For this report I calculated the surface energy and mean nearest-neighbour distance of 11 films that contain silicon with Tersoff, using LAMMPS 22 Jul 2025, and the results are collected in the table.

```
crystal       crystal structure   film  surface energy (J/m²)  mean nearest-neighbour distance (Å)
Si5C(100)                  Imm2  7.1 Å                  1.249                               2.0005
Si2C(010)                  C2/m  6.5 Å                  1.551                               1.7307
SiO2(010)                    Cc  8.8 Å                  1.644                               1.6267
Si5C3(11-20)               P3m1  4.8 Å                  1.638                               1.8558
Si2C3(001)                 C2/m  4.2 Å                  1.995                               1.6688
Si7C(010)                    Cm  9.1 Å                  1.142                               2.0865
Si3C(11-20)                P3m1  6.8 Å                  0.911                               1.9809
Si4C(11-20)                 R3m  7.0 Å                  0.740                               2.0907
SiC2(11-20)               P-3m1  4.4 Å                  1.698                               1.5849
SiC(100)                   Pmma  9.0 Å                  0.845                               1.7752
Si9C(100)                  Imm2  7.3 Å                  1.250                               2.1244
```

When I compared the mean nearest-neighbour distance with the surface energy, a larger mean nearest-neighbour distance was most of the time linked to a lower surface energy. I noticed at least one case that does not fit. With 2.1244 Å, the mean nearest-neighbour distance of Si9C(100) is larger than the 1.7752 Å of SiC(100), but the surface energy of Si9C(100) is higher, at 1.250 J/m² against 0.845 J/m². Of all the crystals in the table, Si2C3(001) has the highest surface energy (1.995 J/m²) and Si4C(11-20) the lowest (0.740 J/m²).